## Calculated change in volume per atom and distance to the site's neighbours of point defects in crystals that contain germanium

Calculated values of change in volume per atom and distance to the site's neighbours are reported here for 11 point defects in crystals that contain germanium. They were obtained with GPAW at the PBE level.

```
crystal	crystal structure	defect	change in volume (%)	mean distance to neighbours (Å)
SrGe2	CdI2 type	Ca-doped, cell of 27 atoms	-0.9	3.16
Nb3Ge	Pm-3n	12.5% Bi	1.7	2.99
Si2Ge13Sn	P3m1	Bi-doped, cell of 48 atoms	1.8	2.80
MoSiGe	Cmcm	25% W	0.2	2.68
CoGe	P2_13	Cu-doped, cell of 32 atoms	0.9	2.68
SiGe7	R3m	Al-doped, cell of 32 atoms	0.5	2.48
Si3Ge5	Cm	8.33% P	0.4	2.45
SiGe	Amm2	25% Al, −1.2% biaxial strain in the (100) plane	1.7	2.45
SiGe2Sn3	P3m1	N-doped, cell of 24 atoms	-3.9	2.27
Si3Ge2C3	Cmm2	8.33% P	-0.6	1.97
Ge3N4	I-43d	12.5% C	2.1	1.92
```

No clear relation between the change in volume per atom and the distance to the site's neighbours is apparent in this table.